**Calculated density and shear modulus for crystals of space group P-43m**

The table below lists density and shear modulus for 14 crystals of space group P-43m. All values were calculated with PBEsol in VASP 6.6.1.

| crystal | density (g/cm³) | shear modulus (GPa) |
|---|---|---|
| Li4Al3GaC4 | 3.19 | 134.9 |
| Mg4AgPd3Sb4 | 6.67 | 31.6 |
| Zn3HgTe4 | 6.38 | 20.4 |
| Zn4TeO3 | 6.04 | 27.5 |
| Li4ZnCd3As4 | 5.21 | 34.6 |
| In4PN3 | 6.24 | 41.7 |
| B4As3N | 5.13 | 148.2 |
| Si3P4 | 2.71 | 56.3 |
| YSc3Ni4Bi4 | 8.90 | 58.2 |
| Si3Sb4 | 4.96 | 23.8 |
| Ga4SbN3 | 6.14 | 40.6 |
| V4Co4SiGe3 | 7.13 | 99.3 |
| GaIn3As4 | 5.53 | 28.5 |
| Al4As3N | 3.80 | 45.8 |

The shear modulus ranges from 20.4 GPa for Zn3HgTe4 to 148.2 GPa for B4As3N. Sorting by shear modulus doesn't bring the density into any clear order.